### Calculated minimum direct gap, elastic constant C44, mean nearest-neighbour distance and elastic constant C12 for crystals that contain nitrogen

This section reports calculated minimum direct gap, elastic constant C44, mean nearest-neighbour distance and elastic constant C12 for 6 crystals that contain nitrogen. All values come from PBE+D3(BJ) calculations carried out in CP2K 2026.2.

```
crystal,structure,minimum direct gap (eV),C44 (GPa),mean nearest-neighbour distance (Å),C12 (GPa)
Al3As2N,I-4m2,0.3,56,2.21,51.5
InAlN2,P-4m2,1.1,108,1.98,55.0
GaN,zinc blende,1.6,145,1.96,139.2
Al2GaN3,I-4m2,3.2,169,1.90,47.1
B2PN,P-4m2,0.5,254,1.73,29.3
B4PN3,P-43m,1.8,311,1.66,132.1
```

Ranked by mean nearest-neighbour distance, the crystals fall in exactly the reverse order to their ranking by elastic constant C44, with no exceptions. At 311 GPa, the elastic constant C44 of B4PN3 exceeds that of every other entry, and at 56 GPa, the elastic constant C44 of Al3As2N is below all the rest. The 3 crystals that contain aluminium have a mean elastic constant C44 of 111 GPa, against 237 GPa for the rest.